### Point defects in crystals that contain magnesium: maximum gap near the Fermi level, defect formation energy and outward shift of the neighbours

For 7 point defects in crystals that contain magnesium, maximum gap near the Fermi level, defect formation energy and outward shift of the neighbours were computed at the rev-vdW-DF2 level with VASP, as listed below.

```
crystal    crystal structure                                                     defect  max. gap near the Fermi level (eV)  defect formation energy (eV)  mean outward shift of neighbours (Å)
MgO                rock salt                                O vacancy, cell of 31 atoms                               3.185                          7.25                                   0.0
MgPbO2                  P4mm                 Mg vacancy (site 1 of 3), cell of 23 atoms                               1.353                          7.06                                   0.0
MgPb3O4                 P4mm                  O vacancy (4-fold site), cell of 31 atoms                               1.012                          3.63                                  -0.1
Mg2CdSnO4                 Pm  O vacancy (next to 1 Cd, 1 Mg and 2 Sn), cell of 31 atoms                               0.500                          3.31                                  -0.1
Mg2H2O3                P-3m1                                H vacancy, cell of 27 atoms                               3.932                          2.71                                   0.1
MgSn3O4                 I4mm                        Sn-on-Mg antisite, cell of 32 atoms                               1.176                          1.93                                   0.0
MgSnTeS                  R3m                         S-on-Te antisite, cell of 28 atoms                               0.330                         -0.72                                  -0.1
```

A larger maximum gap near the Fermi level tends to go with a larger outward shift of the neighbours in this set. For the remaining entries the mean maximum gap near the Fermi level is 2.370 eV, against 0.669 eV for the 3 that contain tin. Of all entries, the H vacancy in Mg2H2O3 reaches the largest maximum gap near the Fermi level (3.932 eV), while the S-on-Te antisite in MgSnTeS has the smallest (0.330 eV).

The defects are neutral. Their energies are for atoms exchanged with the pure elements.